# Mean nearest-neighbour distance, elastic constant C33, elastic constant C12 and band gap computed for a set of crystals that contain bismuth

The table lists 9 crystals that contain bismuth with their mean nearest-neighbour distance, elastic constant C33, elastic constant C12 and band gap. We calculated these values with PBE+D3(BJ), using the unnamed code.

| crystal | structure | mean nearest-neighbour distance (Å) | C33 (GPa) | C12 (GPa) | band gap (eV) |
|---|---|---|---|---|---|
| LuBiS2O | P4/nmm | 2.4499 | 96.35 | 64.09 | 0.8 |
| LaBiI2O2 | P4mm | 2.7199 | 27.05 | 33.49 | 1.6 |
| Bi3SbS6 | R-3m | 2.7340 | 39.14 | 27.36 | 0.4 |
| BiSbSeS2 | R3m | 2.7900 | 43.03 | 26.01 | 0.3 |
| BiSbSe2S | R3m | 2.8105 | 43.40 | 26.53 | 0.4 |
| BiSbSe3 | R3m | 2.8645 | 47.59 | 24.62 | 0.0 |
| ScBiTe2Se | R3m | 2.8923 | 64.67 | 21.41 | 0.3 |
| Bi4Te3Se3 | R-3m | 3.0036 | 46.65 | 21.98 | 0.2 |
| Bi2TeSe | P3m1 | 3.0290 | 50.53 | 22.55 | 0.0 |

- At 64.09 GPa, LuBiS2O shows the highest elastic constant C12 of the set. ScBiTe2Se shows the lowest, with 21.41 GPa.
- Crystals with a higher elastic constant C12 tend to have a smaller mean nearest-neighbour distance. The trend is not strict.
- An exception appears for Bi2TeSe and ScBiTe2Se. Their elastic constants C12 are 22.55 GPa and 21.41 GPa, so the elastic constant C12 of Bi2TeSe is higher. Their mean nearest-neighbour distances are 3.0290 Å and 2.8923 Å, so the mean nearest-neighbour distance of Bi2TeSe is larger.
- Averaged over the 6 crystals that contain selenium, the elastic constant C12 is 23.85 GPa. The other crystals give a mean of 41.65 GPa.

Band gaps calculated with PBE+D3(BJ) are usually smaller than measured ones.